Below are elastic constant C12, density, shear modulus and elastic constant C13 of 9 crystals that contain sulfur, calculated with SevenNet-l3i5+D3(BJ) using SevenNet 0.13.0.

| crystal | C12 (GPa) | density (g/cm³) | shear modulus (GPa) | C13 (GPa) |
|---|---|---|---|---|
| ZrHfSn2Se2S6 (P3m1) | 36.5 | 5.2 | 18 | 13.4 |
| Sn3SeS5 (P3m1) | 41.9 | 4.7 | 19 | 15.0 |
| MoS2 (P6_3/mmc) | 86.1 | 5.1 | 29 | 16.9 |
| HfSeS (P3m1) | 34.0 | 7.0 | 25 | 17.5 |
| Bi2Te2S (R-3m) | 25.2 | 7.7 | 17 | 25.2 |
| BiSb3S6 (R3m) | 36.5 | 5.4 | 21 | 34.0 |
| GaInS3 (R3c) | 84.7 | 4.6 | 13 | 36.6 |
| BaSrSO (R3m) | 41.7 | 4.7 | 31 | 38.6 |
| MgHgS2 (P3m1) | 49.1 | 5.0 | 15 | 39.1 |

The elastic constant C12 ranges from 25.2 GPa for Bi2Te2S to 86.1 GPa for MoS2. The density and the elastic constant C12 tend to move in opposite directions: higher density, lower elastic constant C12. MoS2 breaks the pattern relative to Sn3SeS5, with a higher density (5.1 g/cm³ vs 4.7 g/cm³) but a higher elastic constant C12 (86.1 GPa vs 41.9 GPa).